## Calculated effective hole mass, band gap, formation energy and effective electron mass of crystals that contain silver

Below are the effective hole mass, band gap, formation energy and effective electron mass of 9 crystals that contain silver. None of these numbers comes from experiment. They were all calculated in CP2K at the PBE+D3 level.

| crystal | structure | hole mass (mₑ) | band gap (eV) | formation energy (eV/atom) | electron mass (mₑ) |
|---|---|---|---|---|---|
| LiAgH2 | R-3m | 0.170 | 0.77 | -0.110 | 0.166 |
| Ag2PbAsI | P3m1 | 0.268 | 0.46 | -0.159 | 0.128 |
| CuAg3I4 | P-43m | 0.464 | 1.01 | -0.377 | 0.157 |
| Zn4In2CuAgSe8 | Amm2 | 0.131 | 0.32 | -0.592 | 0.045 |
| LiIn2AgSe4 | I-4 | 0.290 | 0.78 | -0.683 | 0.112 |
| Na2CuAgI4 | P-42m | 1.141 | 1.57 | -0.857 | 0.240 |
| GaAgH4O4 | P2/m | 2.517 | 0.89 | -0.994 | 0.364 |
| LiAgBrCl | P4/mmm | 0.553 | 1.04 | -1.158 | 0.279 |
| KNaAgI3 | Pmm2 | 1.296 | 2.24 | -1.187 | 0.274 |

- There is a trend here. As the effective hole mass goes up, the band gap tends to go up too. Expect some exceptions.
- Here is a case that breaks the rule. GaAgH4O4 has an effective hole mass of 2.517 mₑ, Na2CuAgI4 one of 1.141 mₑ. So the effective hole mass is larger for GaAgH4O4. Its band gap is 0.89 eV, though, and that is smaller than 1.57 eV for Na2CuAgI4.
- Look at the 4 crystals that contain iodine. On average their band gap is 1.32 eV. For all the others it is 0.76 eV.
- In this set, KNaAgI3 has the largest band gap: 2.24 eV. Zn4In2CuAgSe8 lies at the other end, with 0.32 eV.

Expect the measured band gap to be larger than the one from PBE+D3. That is the usual case.